### Crystals that contain gallium: longitudinal speed of sound, isotopically pure lattice thermal conductivity at 300 K, formation energy and bulk modulus

We calculated the longitudinal speed of sound, isotopically pure lattice thermal conductivity at 300 K, formation energy and bulk modulus of 6 crystals that contain gallium with PET-OMat-S. The runs were done in UPET 0.3.1. The table shows the results.

| crystal | structure | longitudinal speed of sound (km/s) | lattice thermal conductivity at 300 K, single isotopes (W/(m K)) | formation energy (eV/atom) | bulk modulus (GPa) |
|---|---|---|---|---|---|
| Ga2InN3 | Imm2 | 6.441 | 79 | -0.3040 | 147.0 |
| Ga6AsN5 | P31m | 6.518 | 40 | -0.3395 | 135.7 |
| Al3Ga2InP6 | P3m1 | 6.310 | 29 | -0.4711 | 74.4 |
| GaAlSb2 | Pmn2_1 | 4.205 | 24 | -0.1391 | 45.5 |
| Ga7InSb8 | F-43m | 3.763 | 14 | -0.1288 | 39.8 |
| Ga2In2Sb3As | Pmm2 | 3.671 | 9 | -0.1365 | 41.7 |

Crystals with a higher isotopically pure lattice thermal conductivity at 300 K mostly have a higher bulk modulus. The tendency does not hold for Ga7InSb8 and Ga2In2Sb3As. The isotopically pure lattice thermal conductivity at 300 K of Ga7InSb8 is higher (14 W/(m K), against 9 W/(m K) for Ga2In2Sb3As). Its bulk modulus is lower (39.8 GPa, against 41.7 GPa). The bulk modulus ranges from 39.8 GPa for Ga7InSb8 to 147.0 GPa for Ga2InN3. The 3 crystals that contain antimony have a mean bulk modulus of 42.3 GPa. The others have a mean of 119.0 GPa.